### Volume per atom and density across a set of crystals that contain sulfur

We calculated the volume per atom and density of 8 crystals that contain sulfur with PBEsol, running the calculations in VASP. The table gathers the results. Unlike the other values, the mean atomic mass is simply worked out from the formula of each crystal.

| crystal | volume per atom (Å³) | density (g/cm³) | mean atomic mass (u) |
|---|---|---|---|
| EuS (CsCl type) | 21.31 | 7.2 | 92.0 |
| BaS (WC type) | 31.79 | 4.4 | 84.7 |
| BaS (P6_3/mmc) | 38.95 | 3.6 | 84.7 |
| AgGaS2 (I-42d) | 20.93 | 4.8 | 60.4 |
| ZnS (Cmcm) | 18.68 | 4.3 | 48.7 |
| ZnS (P6_3mc) | 19.23 | 4.2 | 48.7 |
| Li2CdSiS4 (I-42m) | 20.12 | 2.9 | 35.3 |
| Mg2BeS3 (Cm) | 18.94 | 2.2 | 25.6 |

- Start by finding the ends of the range. BaS (P6_3/mmc) has the largest volume per atom in the table, 38.95 Å³, and ZnS (Cmcm) has the smallest volume per atom, 18.68 Å³.
- Sort the rows by volume per atom and the mean atomic mass mostly climbs along with it, so a larger volume per atom usually means a higher mean atomic mass.
- The trend breaks for BaS (P6_3/mmc) and EuS: BaS (P6_3/mmc) has a larger volume per atom (38.95 Å³, against 21.31 Å³ for EuS), but the mean atomic mass of BaS (P6_3/mmc) is lower, at 84.7 u against 92.0 u.
- Even with nearly equal volume per atom, at 21.31 Å³ for EuS and 20.93 Å³ for AgGaS2, the two crystals differ clearly in mean atomic mass, which is 92.0 u and 60.4 u.